## Table of electron affinity, surface energy, band gap and mean nearest-neighbour distance for films with (001) faces that contain chlorine

The table lists the electron affinity, surface energy, band gap and mean nearest-neighbour distance of 6 films with (001) faces that contain chlorine, as calculated with PBE in VASP.

```
crystal,crystal structure,film,electron affinity (eV),surface energy (J/m²),band gap (eV),mean nearest-neighbour distance (Å)
Cd2P3Cl(001),C2/c,11.3 Å,4.94,0.6,0.199,2.410
AgCl(001),rock salt,11.2 Å,4.49,0.1,1.126,2.771
TlCl(001),rock salt,9.8 Å,2.70,0.1,2.898,3.181
KClO4(001),Pnma,3.7 Å,1.86,0.1,5.403,1.695
LiCl(001),rock salt,12.9 Å,1.23,0.1,5.865,2.517
CsCl(001),rock salt,14.2 Å,1.14,0.1,4.622,3.495
```

Crystals with a larger electron affinity mostly have a smaller band gap. An exception is seen for KClO4(001) and CsCl(001): KClO4(001) has the larger electron affinity of the two (1.86 eV against 1.14 eV), yet its band gap is larger (5.403 eV against 4.622 eV). The electron affinity is largest for Cd2P3Cl(001) and smallest for CsCl(001), with values of 4.94 eV and 1.14 eV respectively.